Each of the 14 point defects in crystals that contain oxygen below appears with its outward shift of the neighbours and maximum shift of a host atom, computed with PBEsol in VASP 6.6.1.

| crystal | crystal structure | defect | mean outward shift of neighbours (Å) | max. shift of a host atom (Å) |
|---|---|---|---|---|
| SiGeSn2O8 | Cmmm | O vacancy (next to 1 Ge, 1 Si and 1 Sn), cell of 23 atoms | -0.17 | 0.8 |
| Hf2GeSnO8 | Cmmm | O vacancy (next to 1 Ge and 2 Hf), cell of 23 atoms | -0.16 | 0.6 |
| PbTiO3 | P4mm | Pb vacancy, cell of 29 atoms | 0.20 | 0.6 |
| MgHfO3 | R3c | Hf vacancy, cell of 39 atoms | 0.24 | 0.4 |
| Zn3CdO4 | P3m1 | O vacancy (site 2 of 4), cell of 31 atoms | -0.14 | 0.3 |
| ZnBe3SeO3 | Pm | Zn vacancy, cell of 31 atoms | 0.14 | 0.3 |
| Al3InO6 | R3 | In-on-Al antisite (site 2 of 3), cell of 40 atoms | 0.16 | 0.2 |
| ZrHf2TiO8 | Pm | O vacancy (next to 1 Ti), cell of 23 atoms | 0.01 | 0.2 |
| K3Ta2NbO9 | P4/mmm | O vacancy (site 2 of 4), cell of 29 atoms | 0.16 | 0.2 |
| HfTi3O8 | C222 | O vacancy (site 1 of 3), cell of 35 atoms | 0.06 | 0.2 |
| Al2SiO5 | Cmcm | Al-on-Si antisite, cell of 48 atoms | 0.08 | 0.1 |
| InGaZnO4 | R3m | Ga-on-In antisite, cell of 28 atoms | -0.12 | 0.1 |
| MnIn2O4 | spinel | In-on-Mn antisite, cell of 28 atoms | 0.04 | 0.0 |
| ZrHfO4 | P2_1/m | Zr-on-Hf antisite, cell of 24 atoms | 0.01 | 0.0 |

Between outward shift of the neighbours and maximum shift of a host atom, the table shows no evident trend. Of all entries, the Hf vacancy in MgHfO3 has the largest outward shift of the neighbours (0.24 Å) and the O vacancy in SiGeSn2O8 the smallest (-0.17 Å).